Below are calculated work function, surface energy and density of states near the Fermi level for 10 films that contain nickel. The calculations used PBE and ran in GPAW 26.7.0.

```
crystal,crystal structure,film,work function (eV),surface energy (J/m²),DOS within 0.2 eV of the Fermi level (states/eV per atom)
CoNiGe2(010),Pmn2_1,21.3 Å,4.648,2.106,0.6
NiAs(10-10),NiAs type,9.5 Å,4.840,0.797,0.7
Ni2SiGe(010),Pmn2_1,16.0 Å,4.641,1.655,0.5
NiSi(100),Pnma,5.2 Å,4.908,2.060,0.7
NiPtGe2(010),P2_1/m,3.6 Å,4.880,0.912,0.5
AlNiCu(100),Imm2,4.1 Å,4.395,1.890,0.9
MnAlNiPd(110),P4mm,6.3 Å,4.558,1.403,0.5
MnNi(110),CsCl type,4.1 Å,4.416,1.739,0.6
NiBi(10-10),NiAs type,3.6 Å,4.501,0.598,1.4
HfCoNiSi2(100),I-4m2,5.6 Å,4.580,2.331,1.0
```

The density of states near the Fermi level and the surface energy vary here without a clear connection. HfCoNiSi2(100) has the highest surface energy in the table, at 2.331 J/m². NiBi(10-10) has the lowest, at 0.598 J/m². On average, the surface energy is 2.015 J/m² for the 3 crystals that contain silicon, and 1.349 J/m² for the others.